**Computed degree of spin polarisation near the Fermi level and net spin moment per atom for crystals that contain boron**

For 10 crystals that contain boron, the table lists degree of spin polarisation near the Fermi level and net spin moment per atom. These are calculated values, obtained with PBE in FLEUR MaX-R8.1. I should mention that the crystal structures were relaxed beforehand with PBEsol, not with the method used here. The mean atomic mass follows from the formula alone and needs no calculation of this kind.

| crystal | structure | mean atomic mass (u) | degree of spin polarisation (%) | net moment per atom (μB) |
|---|---|---|---|---|
| Fe2B | I4/mcm | 40.83 | 15 | 1.2 |
| Fe3PtB2 | Fmm2 | 64.04 | 16 | 1.1 |
| FeCoB | Ima2 | 41.86 | 21 | 1.0 |
| Fe2CoPtB2 | Cm | 64.55 | 46 | 0.9 |
| MnB | Pnma | 32.87 | 29 | 0.9 |
| FeCo2NiB2 | Cm | 42.34 | 46 | 0.6 |
| FeB | Cmcm | 33.33 | 47 | 0.6 |
| Co2B | I4/mcm | 42.89 | 49 | 0.6 |
| FeCoNi2B2 | Fmm2 | 42.30 | 36 | 0.5 |
| FeCoB2 | P2_1/m | 34.10 | 68 | 0.3 |

There is a general tendency for the degree of spin polarisation near the Fermi level to be lower where the net spin moment per atom is larger. Take FeB and FeCoNi2B2, which do not fit: the net spin moment per atom of FeB is larger (0.6 μB, against 0.5 μB for FeCoNi2B2), whilst its degree of spin polarisation near the Fermi level is higher (47 %, against 36 %). Split the table into the 6 crystals that contain cobalt and the rest, and the mean degree of spin polarisation near the Fermi level is 44 % in the first group and 27 % in the second.